### Results: Grüneisen parameter, minimum optical phonon frequency and volume per atom of crystals that contain antimony

The table below lists the Grüneisen parameter, minimum optical phonon frequency and volume per atom of 12 crystals that contain antimony, all calculated with PBEsol in VASP 6.6.1.

| crystal | Grüneisen parameter at 300 K | min. optical phonon at Γ (cm⁻¹) | volume per atom (Å³) |
|---|---|---|---|
| TiNiSb (half-Heusler) | 1.7 | 214.0 | 16.9 |
| MoSb (WC type) | 1.2 | 236.0 | 19.3 |
| InSbTe2 (R-3m) | 1.7 | 54.2 | 30.8 |
| AlBSb2 (R3m) | 0.6 | 55.1 | 23.4 |
| In4SbAs2P (P-42m) | 0.5 | 45.7 | 29.0 |
| AlGa3Sb4 (P-43m) | 0.7 | 48.6 | 28.7 |
| YAgSb2 (P4/nmm) | 1.9 | 59.3 | 23.5 |
| AlIn3Sb4 (P-4m2) | 0.6 | 38.4 | 33.2 |
| Li2CuSb (F-43m) | 1.7 | 130.9 | 15.3 |
| PdSb2 (Pa-3) | 1.7 | 61.2 | 22.5 |
| AlIn3Sb4 (P-43m) | 0.6 | 36.5 | 33.2 |
| NiCuSb2 (P-3m1) | 1.9 | 116.8 | 17.9 |

MoSb has the highest minimum optical phonon frequency in the table, at 236.0 cm⁻¹, while AlIn3Sb4 (P-43m) has the lowest minimum optical phonon frequency, at 36.5 cm⁻¹. On the whole, crystals with a larger volume per atom have a lower minimum optical phonon frequency, though the trend is not strict. One exception is MoSb against Li2CuSb: MoSb has the larger volume per atom (19.3 Å³ against 15.3 Å³), yet its minimum optical phonon frequency is higher, at 236.0 cm⁻¹ compared with 130.9 cm⁻¹.